# Crystals that contain selenium: volume per atom and Fermi velocity

The table below lists the volume per atom and Fermi velocity of 9 crystals that contain selenium, which we calculate with PBE in CP2K.

| crystal | structure | volume per atom (Å³) | mean Fermi velocity (×10⁵ m/s) |
|---|---|---|---|
| Fe2SeS | P-6m2 | 13.41 | 2.3 |
| GaAuSeS | R3m | 19.41 | 6.2 |
| LiAuSe | P4/mmm | 23.59 | 6.0 |
| ZnPbSeS | P4/mmm | 23.83 | 7.0 |
| TaPbSe2 | P-6m2 | 24.96 | 4.9 |
| LiSnTeSe | R3m | 25.74 | 6.3 |
| LiInSe | P4/mmm | 25.98 | 6.8 |
| AgSnTeSe | R3m | 26.27 | 7.9 |
| NaInSe | P4/mmm | 32.04 | 6.5 |

The volume per atom is largest for NaInSe, at 32.04 Å³, and smallest for Fe2SeS, at 13.41 Å³. The table shows a general tendency for the volume per atom to increase along with the Fermi velocity, although not in every case.

An exception is GaAuSeS: its Fermi velocity of 6.2 ×10⁵ m/s is higher than that of TaPbSe2 (4.9 ×10⁵ m/s), while its volume per atom of 19.41 Å³ is smaller than that of TaPbSe2 (24.96 Å³). Likewise, ZnPbSeS has a higher Fermi velocity than LiSnTeSe (7.0 ×10⁵ m/s versus 6.3 ×10⁵ m/s) and still has a volume per atom that is smaller, with 23.83 Å³ against 25.74 Å³. For the crystals that contain sulfur, 3 in number, the mean volume per atom is 18.88 Å³, while the remaining crystals average 26.43 Å³.